Computed product of resistivity and mean free path and lattice parameter c of crystals of space group R3m that contain nitrogen

The table below lists the product of resistivity and mean free path and lattice parameter c of 20 crystals of space group R3m that contain nitrogen, calculated with r2SCAN in the unnamed plane-wave code. One limitation is that calculations of this kind can't tell whether all these crystals can be made. Some of them have only been described on paper.

| crystal | resistivity × mean free path (×10⁻¹⁶ Ω m²) | c (Å) |
|---|---|---|
| VWN | 10.749 | 14.6831 |
| Ti2AlN | 14.327 | 20.5648 |
| TiVCN | 9.501 | 14.6021 |
| TiWN | 9.960 | 14.5645 |
| WMoN | 11.105 | 15.0805 |
| HfTiCN | 9.705 | 15.3629 |
| In2SbN | 26.952 | 21.3273 |
| TiNbCN | 8.528 | 15.2237 |
| AlInSbN | 39.658 | 19.5572 |
| ZrHfCN | 10.672 | 16.0210 |
| ZrTaCN | 9.419 | 15.8029 |
| Ti2SiN | 14.208 | 19.3914 |
| Ti2GaN | 14.792 | 20.0794 |
| Hf2CN | 16.507 | 17.0650 |
| TiMoN | 11.126 | 14.3251 |
| TiTaCN | 8.377 | 15.1796 |
| Ti2CN | 12.988 | 16.0145 |
| ZrTiCN | 9.868 | 15.4761 |
| TaMoN | 10.348 | 15.2845 |
| Zr2CN | 16.837 | 17.3202 |

Crystals with a larger product of resistivity and mean free path mostly have a larger lattice parameter c as well. TiMoN and ZrTaCN go against this. The product of resistivity and mean free path of TiMoN is larger (11.126 ×10⁻¹⁶ Ω m² against 9.419 ×10⁻¹⁶ Ω m²), but its lattice parameter c is smaller than that of ZrTaCN (14.3251 Å against 15.8029 Å).